The table lists the band gap and effective electron mass of 14 crystals of four elements. All values were calculated with mBJ in VASP. The crystal structures had been relaxed with r2SCAN before these calculations.

```
crystal              band gap (eV)  electron mass (mₑ)
Cd2Hg2SeS3 (P3m1)              1.2               0.156
Sc3AlGaN5 (I4mm)               1.3               0.384
YScInN3 (Cm)                   1.9               0.469
In4AgAu3O8 (Imm2)              0.7               0.474
ZrTiGe2O6 (Pmm2)               2.5               0.476
Mg2Zn2CdO5 (R3m)               2.0               0.521
BaSr2Hf3O9 (P4/mmm)            5.2               0.559
ScAu2BiO4 (P-3m1)              2.0               0.632
KScTi2O6 (Fm-3m)               1.7               0.882
Ba3HfTi2O9 (P-3m1)             3.1               0.938
NaZr2BiO6 (P4mm)               4.1               1.116
MgSc4ZnO8 (F-43m)              5.1               1.206
LuY2ScO6 (R3)                  5.5               1.633
CaLaScO4 (I4mm)                3.6               2.801
```

A larger effective electron mass tended to go with a larger band gap in this table. Not every pair followed it. KScTi2O6 had a larger effective electron mass than ZrTiGe2O6 (0.882 mₑ against 0.476 mₑ), but a band gap of 1.7 eV, which was smaller than the 2.5 eV of ZrTiGe2O6. Averaged over the 11 crystals that contain oxygen, the band gap was 3.2 eV. For the remaining crystals the mean was 1.5 eV.